All 11 crystals that contain copper in the table were run through the unnamed code with r2SCAN to obtain their formation energy and mean nearest-neighbour distance.

| crystal | formation energy (eV/atom) | mean nearest-neighbour distance (Å) |
|---|---|---|
| InCuPd2 (P-6m2) | -0.164 | 2.63 |
| Cd8Cu3Pt (Pm-3m) | 0.017 | 2.70 |
| Cu2Ag (cubic Laves) | 0.071 | 2.57 |
| ScAlCu2O4 (P-3m1) | -2.368 | 1.88 |
| Sr3Cu2PbO6 (C2) | -1.981 | 2.14 |
| CdCu2SnSe2S2 (Fmm2) | -0.494 | 2.39 |
| NaCuRe2O8 (I-4) | -1.625 | 1.80 |
| SrCuAuGe2 (I-4m2) | -0.453 | 2.71 |
| AlCu (WC type) | -0.141 | 2.57 |
| Fe7Cu (Fm-3m) | 0.110 | 2.57 |
| In2CuAg (P3m1) | 0.146 | 2.74 |

Crystals with a larger mean nearest-neighbour distance tend to have a higher formation energy as well, though not in every case. Not every pair follows the tendency. The mean nearest-neighbour distance of SrCuAuGe2 is larger than that of Cu2Ag (2.71 Å versus 2.57 Å), while its formation energy of -0.453 eV/atom is lower than the 0.071 eV/atom of Cu2Ag.